I ran SevenNet-0 calculations in SevenNet for 15 films that contain titanium. The table gives the resulting surface energy and mean nearest-neighbour distance for each of them.

| crystal | crystal structure | film | surface energy (J/m²) | mean nearest-neighbour distance (Å) |
|---|---|---|---|---|
| TiWSi2Ge2(110) | F222 | 4.1 Å | 1.5 | 2.492 |
| Ti2Si3Ge(100) | C2 | 6.3 Å | 1.3 | 2.581 |
| TiSi2(001) | Cmcm | 7.2 Å | 1.4 | 2.462 |
| Ti2SO(010) | Imm2 | 12.2 Å | 0.6 | 2.116 |
| Ti2AlO5(001) | Cmcm | 14.5 Å | 0.9 | 1.869 |
| TiVSi2Ge2(100) | C2 | 6.3 Å | 1.2 | 2.543 |
| ZrTiSi2(100) | Pmn2_1 | 5.6 Å | 1.8 | 2.544 |
| TiAlCoRu(110) | F-43m | 10.4 Å | 1.9 | 2.502 |
| Ti2CrN3(001) | Immm | 13.1 Å | 2.0 | 2.016 |
| TiO2(001) | Pbcn | 4.9 Å | 0.7 | 1.818 |
| Ti3CrN4(010) | C2/m | 5.9 Å | 2.1 | 1.950 |
| Hf2TiC3(001) | Immm | 4.8 Å | 3.5 | 2.209 |
| TiTa4WC6(010) | C2/m | 9.4 Å | 2.8 | 2.141 |
| TiTaSi4(010) | Amm2 | 7.1 Å | 1.6 | 2.498 |
| TiGeO4(100) | Cmmm | 13.0 Å | 0.5 | 1.866 |

Among these crystals, knowing the surface energy tells me little about the mean nearest-neighbour distance. Averaged over the 4 crystals that contain oxygen, the surface energy is 0.7 J/m², against 1.9 J/m² for the rest. The highest surface energy in the table belongs to Hf2TiC3(001) (3.5 J/m²), the lowest to TiGeO4(100) (0.5 J/m²).